### Calculated change in volume per atom, distance to the site's neighbours and density of states near the Fermi level of point defects in crystals that contain titanium

Calculations with r2SCAN in VASP provided the change in volume per atom, distance to the site's neighbours and density of states near the Fermi level of the 11 point defects in crystals that contain titanium listed here.

| crystal | crystal structure | defect | change in volume (%) | mean distance to neighbours (Å) | DOS within 0.4 eV of the Fermi level (states/eV per atom) |
|---|---|---|---|---|---|
| Ti2GaC | P6_3/mmc | N-doped, cell of 32 atoms | -0.668 | 2.10 | 0.352 |
| TiTa3Al2C2 | P3m1 | B-doped, cell of 32 atoms | 0.589 | 2.20 | 0.307 |
| Zr5TiN6 | P-6m2 | 5% Nb | -0.569 | 2.25 | 0.286 |
| TiNb3C2N2 | P3m1 | 5.56% Hf | 0.419 | 2.29 | 0.488 |
| Ti2NbCN2 | Imm2 | 25% P | 10.427 | 2.42 | 0.332 |
| Ti5NiPd2Si8 | Pm | 20% Ta | 0.605 | 2.62 | 0.445 |
| TiTaSi2 | R-3m | 14.3% Zr | 1.008 | 2.65 | 0.496 |
| Hf2Ti3N5 | Immm | 20% Se | 17.867 | 2.69 | 0.505 |
| Ti3TaSi4 | Pmmm | 8.33% Zr | 1.323 | 2.86 | 0.545 |
| TiAg | P4/nmm | 12.5% In | 1.581 | 2.95 | 0.543 |
| ZrTiAl2Sb2 | F222 | 12.5% As | -1.744 | 3.12 | 0.420 |

Of the crystals listed, ZrTiAl2Sb2 with 12.5% As has the largest distance to the site's neighbours (3.12 Å) and N-doped Ti2GaC the smallest (2.10 Å). The distance to the site's neighbours and the density of states near the Fermi level tend to rise together: a larger distance to the site's neighbours usually comes with a higher density of states near the Fermi level.

The tendency fails for ZrTiAl2Sb2 with 12.5% As and TiTaSi2 with 14.3% Zr. Although ZrTiAl2Sb2 with 12.5% As has the larger distance to the site's neighbours, 3.12 Å against 2.65 Å, its density of states near the Fermi level of 0.420 states/eV per atom is lower than the 0.496 states/eV per atom of TiTaSi2 with 14.3% Zr. Although the distance to the site's neighbours of Zr5TiN6 with 5% Nb (2.25 Å) is close to that of TiNb3C2N2 with 5.56% Hf (2.29 Å), their density of states near the Fermi level differs clearly: 0.286 states/eV per atom against 0.488 states/eV per atom. Averaged over the 4 crystals that contain carbon, the distance to the site's neighbours is 2.25 Å, compared with 2.73 Å for the rest.